**Calculated maximum zone-centre phonon frequency without LO shift, mean nearest-neighbour distance and minimum optical phonon frequency for crystals that contain ruthenium**

The table lists the maximum zone-centre phonon frequency without LO shift, mean nearest-neighbour distance and minimum optical phonon frequency of 11 crystals that contain ruthenium, calculated with PET-OMAD-S in UPET.

| crystal | structure | max. phonon at Γ, no LO shift (cm⁻¹) | mean nearest-neighbour distance (Å) | min. optical phonon at Γ (cm⁻¹) |
|---|---|---|---|---|
| HfRuN2 | P-6m2 | 575.4 | 2.1915 | −389.24 |
| Al2CuRu3 | P-3m1 | 341.7 | 2.5421 | 124.83 |
| RuSe2 | Pnnm | 275.4 | 2.4370 | 119.89 |
| NiPt2Ru | P4/mmm | 223.0 | 2.6677 | 108.51 |
| Al4CuRu | I422 | 364.4 | 2.5320 | 142.38 |
| ZrAl2Ru | F-43m | 319.9 | 2.7386 | 140.84 |
| RuGeO4 | Cmmm | 735.0 | 1.9176 | 48.76 |
| PtRuW2 | Pmm2 | 203.1 | 2.7199 | 81.53 |
| RuP2 | Pnnm | 508.1 | 2.2720 | 165.23 |
| Ta2RuCN2 | Pm | 711.9 | 2.0202 | −96.87 |
| Al3NiRhRu | P4mm | 375.1 | 2.5265 | 119.90 |

ZrAl2Ru has the largest mean nearest-neighbour distance in the table, 2.7386 Å, and RuGeO4 has the smallest mean nearest-neighbour distance, 1.9176 Å. Compared pair by pair, the crystal whose maximum zone-centre phonon frequency without LO shift is higher usually has the smaller mean nearest-neighbour distance. Al2CuRu3 and RuSe2 run counter to this tendency. The maximum zone-centre phonon frequency without LO shift of Al2CuRu3 (341.7 cm⁻¹) exceeds that of RuSe2 (275.4 cm⁻¹), whereas the mean nearest-neighbour distance of Al2CuRu3 (2.5421 Å) is larger than that of RuSe2 (2.4370 Å). A negative frequency in the table stands for an imaginary frequency. It means that the structure is not stable in this form.